# Electron affinity and minimum direct gap of films that contain selenium

We calculate the electron affinity and minimum direct gap of 7 films that contain selenium with PBE+D3(BJ) in GPAW 26.7.0 and collect the values in the table below. The structures come from a prior relaxation with r2SCAN.

```
crystal,crystal structure,film,electron affinity (eV),minimum direct gap (eV)
TlCuSe2(110),I-42d,6.2 Å,4.701,0.2
CdSe(10-10),wurtzite,11.4 Å,4.491,1.2
Zn2CdSeS2(11-20),P3m1,5.9 Å,3.857,2.0
MgCdSe2(11-20),R3m,6.5 Å,3.785,2.1
Na4SeS(101),P4/mmm,7.7 Å,1.746,2.2
MgSe(110),zinc blende,12.6 Å,3.534,2.7
BeSe(110),zinc blende,20.1 Å,1.659,4.2
```

Of all entries, TlCuSe2(110) reaches the largest electron affinity (4.701 eV), while BeSe(110) stays at the smallest (1.659 eV). A larger minimum direct gap tends to go with a smaller electron affinity. MgSe(110) and Na4SeS(101) go against this tendency: MgSe(110) has the larger minimum direct gap (2.7 eV against 2.2 eV), yet its electron affinity is larger (3.534 eV against 1.746 eV). Of the crystals, 3 contain cadmium. Their mean electron affinity is 4.044 eV, compared with 2.910 eV for the rest.